Calculated values of minimum optical phonon frequency, lattice parameter a and elastic constant C44 are given below for 9 crystals of space group P3m1 that contain selenium. All calculations used rVV10 and were run in the unnamed code.

```
crystal,min. optical phonon at Γ (cm⁻¹),a (Å),C44 (GPa)
Zr4Te7Se,10.1,3.94,5.4
Bi5AsTe3Se3,17.3,4.35,26.6
Bi5PTe3Se3,17.5,4.32,27.4
In4TeSeS2,20.1,4.12,10.0
Al4TeSeS2,22.8,3.80,8.4
WSnSe2S2,24.9,3.61,11.0
TiSnSeS3,25.0,3.63,7.8
V2TeSe2S,27.5,3.46,12.1
ZrTiSe2S2,28.1,3.65,10.7
```

A higher minimum optical phonon frequency tends to go with a smaller lattice parameter a, although not in every case. This does not hold for every pair. Bi5PTe3Se3 has the higher minimum optical phonon frequency (17.5 cm⁻¹ against 10.1 cm⁻¹ for Zr4Te7Se), yet its lattice parameter a is larger: 4.32 Å against 3.94 Å. Of the crystals listed, ZrTiSe2S2 has the highest minimum optical phonon frequency (28.1 cm⁻¹) and Zr4Te7Se the lowest (10.1 cm⁻¹).